Below are the mean nearest-neighbour distance, density of states near the Fermi level and formation energy of 9 crystals of space group P4/mmm that contain platinum, obtained from r2SCAN calculations in VASP 6.6.1. The column of mean atomic mass is fixed by the composition and does not depend on the calculations.

```
crystal   mean nearest-neighbour distance (Å)  mean atomic mass (u)  DOS within 0.2 eV of the Fermi level (states/eV per atom)  formation energy (eV/atom)
CdPt                                   2.8578                   154                                                        0.3                      −0.382
GaPt6Bi                                2.7690                   181                                                        0.5                      −0.235
Mn2Pd5Pt                               2.7616                   105                                                        0.8                      −0.400
Al3Cu2Pt                               2.5943                    67                                                        0.3                      −0.481
Pt4SiGe                                2.4807                   147                                                        0.3                      −0.604
Ta2Al5Pt                               2.7308                    86                                                        0.8                      −0.325
GaPt6Sb                                2.7789                   170                                                        0.4                      −0.330
AlInPt6                                2.7462                   164                                                        0.7                      −0.578
GaPt6As                                2.7650                   164                                                        0.6                      −0.206
```

CdPt has the largest mean nearest-neighbour distance in the table, at 2.8578 Å, and Pt4SiGe the smallest, at 2.4807 Å. Crystals with a larger mean nearest-neighbour distance tend to have a higher mean atomic mass as well.

One departure from this trend concerns CdPt and GaPt6Bi. Although the mean nearest-neighbour distance of CdPt is larger (2.8578 Å versus 2.7690 Å), its mean atomic mass is lower (154 u versus 181 u). A further exception is Ta2Al5Pt, which has a larger mean nearest-neighbour distance than Pt4SiGe (2.7308 Å against 2.4807 Å) but a lower mean atomic mass (86 u against 147 u). Along the series GaPt6As 2.7650 Å, GaPt6Sb 2.7789 Å, GaPt6Bi 2.7690 Å, only one element changes, moving down a group, but the mean nearest-neighbour distance does not change in one direction. GaPt6Bi and Mn2Pd5Pt have nearly the same mean nearest-neighbour distance, 2.7690 Å and 2.7616 Å, but clearly different values of mean atomic mass, 181 u and 105 u.